The table lists the elastic constant C44, elastic constant C33, bulk modulus and density of 6 crystals that contain selenium. We calculate all values with PBEsol in VASP.

| crystal | C44 (GPa) | C33 (GPa) | bulk modulus (GPa) | density (g/cm³) |
|---|---|---|---|---|
| Zn2CdHgSe4 (P3m1) | 15.7 | 106.68 | 56 | 6.2 |
| AlInSe3 (R-3) | 18.4 | 113.41 | 71 | 5.5 |
| Cd6TeSe3S2 (P3m1) | 12.6 | 82.46 | 52 | 5.5 |
| HgAl2Se4 (I-4) | 29.6 | 53.70 | 37 | 5.3 |
| Zn4TeSe2S (P-42m) | 38.8 | 87.95 | 64 | 5.3 |
| ZnCdSeS (R3m) | 18.8 | 115.98 | 61 | 5.1 |

Most crystals follow one pattern here: the higher the elastic constant C44, the lower the density. The trend breaks for Zn4TeSe2S and ZnCdSeS. Although the elastic constant C44 of Zn4TeSe2S is higher (38.8 GPa, compared with 18.8 GPa for ZnCdSeS), the density of Zn4TeSe2S is higher (5.3 g/cm³, compared with 5.1 g/cm³). Zn2CdHgSe4 has the highest density in the table (6.2 g/cm³), and ZnCdSeS has the lowest density (5.1 g/cm³).